For 14 crystals of four elements, we calculated the band gaps with PBE+D3, using Quantum ESPRESSO. The results are collected in the table below. We used structures that had previously been relaxed with PBEsol. We include the mean atomic mass for reference. It is obtained from the formula, not computed.

```
crystal      structure  band gap (eV)  mean atomic mass (u)
Ge2Sn2Se3S5         Cm           0.00                  65.0
Ga3InSb3As        P3m1           0.00                  95.5
Cu2ZnSnS4          I-4           0.17                  54.9
Li2TlCuO2         I4mm           0.22                  52.3
Mg2Zn3Se2S3        R3m           1.94                  49.9
Zn4TeSeS2           Pm           0.69                  66.5
AlInSbN           P3m1           0.00                  69.4
ZnCd2SeS2         Imm2           1.15                  72.2
Ga3InAsN3         P3m1           0.00                  55.1
Al2In2AsN5         R3m           0.00                  42.9
Zn5TeSe2S2         R3m           0.42                  67.7
Al2GaInO6           R3           3.26                  33.5
Cd6TeSe3S2        P31m           0.82                  91.9
AlBiAsP           P3m1           0.00                  85.5
```

Knowing the mean atomic mass of a crystal in this set says little about its band gap. Of the crystals listed, 4 contain arsenic. Their band gap averages 0.00 eV, against 0.87 eV for the remaining ones. Not all of these crystals are necessarily accessible in practice, since calculations of this kind cannot show whether they can be made, and some exist only on paper.